The following table gives calculated minimum optical phonon frequency, formation energy and lattice parameter a for 6 crystals of space group P3m1 that contain nitrogen. The calculations used PBE and were carried out in CP2K.

| crystal | min. optical phonon at Γ (cm⁻¹) | formation energy (eV/atom) | a (Å) |
|---|---|---|---|
| HgSiAsN | 53.4 | 0.2037 | 3.7652 |
| InBPN | 130.3 | −0.1415 | 3.3837 |
| GaInN2 | 108.0 | −0.1313 | 3.4124 |
| HgSnAsN | 36.2 | 0.5073 | 4.0259 |
| Al2InP2N | 61.5 | −0.2839 | 3.7405 |
| CdSnSbN | 49.6 | 0.4004 | 4.1243 |

The largest lattice parameter a in the table belongs to CdSnSbN, and the smallest lattice parameter a belongs to InBPN. Sorting by lattice parameter a and by minimum optical phonon frequency gives broadly opposite orders, since crystals with a larger lattice parameter a tend to have a lower minimum optical phonon frequency. A counterexample: CdSnSbN (lattice parameter a 4.1243 Å, minimum optical phonon frequency 49.6 cm⁻¹) and HgSnAsN (lattice parameter a 4.0259 Å, minimum optical phonon frequency 36.2 cm⁻¹). The lattice parameter a of CdSnSbN is larger, yet its minimum optical phonon frequency is higher. Group the rows into the 3 crystals that contain indium and the rest. The first group has a mean lattice parameter a of 3.5122 Å, the second a mean of 3.9718 Å.